Quantum ESPRESSO 7.5 calculations at the PBEsol level gave the mean nearest-neighbour distance and work function of 7 sheets that contain tantalum shown in the table.

```
crystal    mean nearest-neighbour distance (Å)  work function (eV)
TaMoSe4                                   2.54                5.46
TaWMo2Se8                                 2.53                5.43
Ta2WMoS8                                  2.41                5.92
TaRhTe4                                   2.69                4.49
Ta2Te3S                                   2.60                5.03
Ta2TeS3                                   2.50                5.40
TaWSe4                                    2.54                5.38
```

Of all crystals in the table, TaRhTe4 has the largest mean nearest-neighbour distance, at 2.69 Å. Ta2WMoS8 has the smallest, at 2.41 Å. Crystals with a larger work function mostly have a smaller mean nearest-neighbour distance. The trend is broken by TaMoSe4 and Ta2TeS3. With 5.46 eV, TaMoSe4 has a larger work function than Ta2TeS3 with 5.40 eV, but the mean nearest-neighbour distance of TaMoSe4 (2.54 Å) is larger than that of Ta2TeS3 (2.50 Å).